### Change in volume per atom and distance to the site's neighbours calculated for point defects in crystals that contain tin

Below are the calculated change in volume per atom and distance to the site's neighbours of 14 point defects in crystals that contain tin. All values come from PET-OMAD-S calculations in UPET.

```
crystal,crystal structure,defect,change in volume (%),mean distance to neighbours (Å)
Pd9Sn2Bi,P4/mmm,25% Cd,-0.31,2.8223
Hf2GeSnO8,Immm,"Ta-doped, cell of 36 atoms",-0.58,1.9955
SnPb4Se5,R-3m,8.33% Sb,-0.66,2.9179
SiSn2Pb,Pmm2,25% In,-1.74,2.6966
SiSn,I-4m2,6.67% Ga,-1.59,2.5080
In3Pt2Sn,R3m,16.7% Ag,-1.29,2.7511
Ge2SnPb,Pmm2,25% In,-0.93,2.7594
AgAu2Sn,P-6m2,"As-doped, cell of 32 atoms",-1.10,2.6703
Ge3Sn,Pmn2_1,4.17% P,-0.17,2.5221
Si5Sn3,R3m,5% P,-0.16,2.5245
TiSnSe,P3m1,"P-doped, cell of 27 atoms",-1.23,2.4347
Si3Ge4Sn,Amm2,"25% Bi, −2.4% biaxial strain in the (010) plane",9.38,2.7355
Si2Sn,C2/m,12.5% As,-1.08,2.6170
CuAu5Sn6,P-3m1,20% Zn,-0.92,2.7572
```

The change in volume per atom ranges from -1.74 % for SiSn2Pb with 25% In to 9.38 % for Si3Ge4Sn with 25% Bi. For these crystals, the distance to the site's neighbours and the change in volume per atom appear unrelated. Crystals that contain germanium, 4 in this table, reach a mean change in volume per atom of 1.93 %. The remaining crystals have a mean of -1.01 %.